# Crystals of space group Imm2 that contain phosphorus: calculated band gaps

The table lists the band gaps of 9 crystals of space group Imm2 that contain phosphorus, which we calculate with LDA in GPAW. A relaxation with PBE provides the crystal structures for these calculations. The formula alone gives the mean atomic mass, so this column is not a calculated result.

```
crystal      mean atomic mass (u)  band gap (eV)
Al3Ga2As2P3                    46          1.390
Al5P4N                         27          0.519
Nb2AsP                         73          0.000
TaNbAsP                        95          0.000
Al2Ga3As3P2                    55          1.060
Ga3As2P                        65          0.436
AlGa4P5                        46          1.568
Ga3SbPN                        63          0.000
GaIn2As2P                      80          0.000
```

For the remaining crystals the mean band gap is 0.087 eV, while for the 4 that contain aluminium it is 1.134 eV. The mean atomic mass tends to fall as the band gap rises: where the band gap is larger, the mean atomic mass is mostly lower. Al3Ga2As2P3 and Al5P4N go against this tendency: Al3Ga2As2P3 has the larger band gap (1.390 eV against 0.519 eV), yet its mean atomic mass is higher, 46 u against 27 u.